### Point defects in crystals that contain hafnium: distance to the site's neighbours and change in volume per atom

Using UPET 0.3.1 with PET-OMat-S, we calculated the distance to the site's neighbours and change in volume per atom for 9 point defects in crystals that contain hafnium. The table shows what came out.

```
crystal   crystal structure                      defect  mean distance to neighbours (Å)  change in volume (%)
HfTi3                P4/mmm  Mo-doped, cell of 32 atoms                             2.98                 -1.23
Hf5C2N3                C2/m                     6.67% W                             2.29                 -1.01
Zr3HfC3N                R3m   W-doped, cell of 32 atoms                             2.26                 -1.00
HfO2               P4_2/nmc                     6.25% F                             2.14                 -0.64
HfTa2C3                P2/m                    12.5% Nb                             2.28                  0.18
HfTi2CN2              P-3m1  Mo-doped, cell of 24 atoms                             2.22                  0.25
Hf2SiAs3              P-4m2                      25% Zr                             2.83                  0.47
HfGeO4                 Cmmm                     6.25% N                             2.06                  0.64
HfCo2           cubic Laves  Zn-doped, cell of 24 atoms                             2.46                  1.17
```

Knowing the change in volume per atom of a crystal here tells us little about its distance to the site's neighbours. The largest change in volume per atom belongs to Zn-doped HfCo2 (1.17 %). The smallest change in volume per atom belongs to Mo-doped HfTi3 (-1.23 %).